**Computed mean nearest-neighbour distance, density and formation energy across crystals of four elements**

Here are 13 crystals of four elements, with their mean nearest-neighbour distance, density and formation energy as calculated with PBEsol using VASP 6.6.1. Of all the numbers in the table, only the mean atomic mass is fixed by the formula instead of calculated.

<table>
<tr><th>crystal</th><th>structure</th><th>mean nearest-neighbour distance (Å)</th><th>density (g/cm³)</th><th>formation energy (eV/atom)</th><th>mean atomic mass (u)</th></tr>
<tr><td>MgCdB4H16</td><td>Cmm2</td><td>1.30</td><td>1.696</td><td>-0.10</td><td>8.91</td></tr>
<tr><td>MgSiSeC</td><td>R3m</td><td>2.01</td><td>3.235</td><td>0.18</td><td>35.84</td></tr>
<tr><td>CsNb2InO7</td><td>P4/mmm</td><td>2.09</td><td>5.461</td><td>-2.21</td><td>49.59</td></tr>
<tr><td>Y3Sc2GaN6</td><td>P3m1</td><td>2.30</td><td>5.684</td><td>-1.60</td><td>42.53</td></tr>
<tr><td>In3SbPN</td><td>P3m1</td><td>2.40</td><td>5.787</td><td>0.14</td><td>85.20</td></tr>
<tr><td>KZr2BiO6</td><td>P4/mmm</td><td>2.22</td><td>6.279</td><td>-2.63</td><td>52.65</td></tr>
<tr><td>Sr2IrS2O2</td><td>I4/mmm</td><td>2.34</td><td>6.378</td><td>-1.60</td><td>66.23</td></tr>
<tr><td>La3Sc3Tl2C2</td><td>P-4m2</td><td>2.55</td><td>7.218</td><td>-0.39</td><td>98.44</td></tr>
<tr><td>TaPbSbO6</td><td>F-43m</td><td>2.06</td><td>8.179</td><td>-1.97</td><td>67.32</td></tr>
<tr><td>LaCeRu2Sn2</td><td>P-6m2</td><td>2.87</td><td>9.119</td><td>-0.39</td><td>119.76</td></tr>
<tr><td>MgCdW2O6</td><td>Pmn2_1</td><td>2.02</td><td>9.216</td><td>-1.81</td><td>60.04</td></tr>
<tr><td>Zr2Hf2C3N</td><td>R-3m</td><td>2.28</td><td>9.956</td><td>-1.26</td><td>73.68</td></tr>
<tr><td>InAg9AuSn</td><td>P4mm</td><td>2.88</td><td>11.066</td><td>-0.04</td><td>116.78</td></tr>
</table>

By and large, the higher the mean atomic mass, the larger the mean nearest-neighbour distance. TaPbSbO6 and Y3Sc2GaN6 go against this tendency. TaPbSbO6 has the higher mean atomic mass (67.32 u against 42.53 u), yet its mean nearest-neighbour distance is smaller than that of Y3Sc2GaN6: 2.06 Å compared with 2.30 Å. Looking at mean nearest-neighbour distance alone, InAg9AuSn leads with 2.88 Å, and MgCdB4H16 trails with 1.30 Å.